Computed values of mean nearest-neighbour distance, density, formation energy and density of states near the Fermi level for crystals that contain copper

The following values of mean nearest-neighbour distance, density, formation energy and density of states near the Fermi level were computed for 9 crystals that contain copper. All calculations were performed with rev-vdW-DF2 in VASP 6.6.1.

```json
[
  {"crystal": "Cu3GeO4 (Cm)", "mean nearest-neighbour distance (Å)": 1.936, "density (g/cm³)": 6.062, "formation energy (eV/atom)": -0.71, "DOS within 0.2 eV of the Fermi level (states/eV per atom)": 0.5},
  {"crystal": "CuO (Cmce)", "mean nearest-neighbour distance (Å)": 1.979, "density (g/cm³)": 6.423, "formation energy (eV/atom)": -0.58, "DOS within 0.2 eV of the Fermi level (states/eV per atom)": 0.8},
  {"crystal": "GaCuO2 (P4mm)", "mean nearest-neighbour distance (Å)": 1.996, "density (g/cm³)": 5.430, "formation energy (eV/atom)": -0.88, "DOS within 0.2 eV of the Fermi level (states/eV per atom)": 0.4},
  {"crystal": "Ca2CuCl2O2 (I4/mmm)", "mean nearest-neighbour distance (Å)": 2.323, "density (g/cm³)": 3.679, "formation energy (eV/atom)": -2.27, "DOS within 0.2 eV of the Fermi level (states/eV per atom)": 0.1},
  {"crystal": "MgCu3S4 (P4mm)", "mean nearest-neighbour distance (Å)": 2.349, "density (g/cm³)": 3.924, "formation energy (eV/atom)": -0.32, "DOS within 0.2 eV of the Fermi level (states/eV per atom)": 0.3},
  {"crystal": "CuBr2 (C2/m)", "mean nearest-neighbour distance (Å)": 2.426, "density (g/cm³)": 4.970, "formation energy (eV/atom)": -0.53, "DOS within 0.2 eV of the Fermi level (states/eV per atom)": 0.7},
  {"crystal": "CoCuTe3 (C2/m)", "mean nearest-neighbour distance (Å)": 2.581, "density (g/cm³)": 7.621, "formation energy (eV/atom)": 0.01, "DOS within 0.2 eV of the Fermi level (states/eV per atom)": 0.8},
  {"crystal": "CuTe (Pmmn)", "mean nearest-neighbour distance (Å)": 2.606, "density (g/cm³)": 7.000, "formation energy (eV/atom)": -0.05, "DOS within 0.2 eV of the Fermi level (states/eV per atom)": 0.4},
  {"crystal": "CuGeSb2Se5 (P3m1)", "mean nearest-neighbour distance (Å)": 2.740, "density (g/cm³)": 6.112, "formation energy (eV/atom)": -0.21, "DOS within 0.2 eV of the Fermi level (states/eV per atom)": 0.5}
]
```

If the crystals are compared pairwise, the one with the higher density of states near the Fermi level mostly also has the higher density. The trend does not hold for CuBr2 and CuTe: although CuBr2 has the higher density of states near the Fermi level of the two (0.7 states/eV per atom against 0.4 states/eV per atom), its density of 4.970 g/cm³ is lower than the 7.000 g/cm³ of CuTe.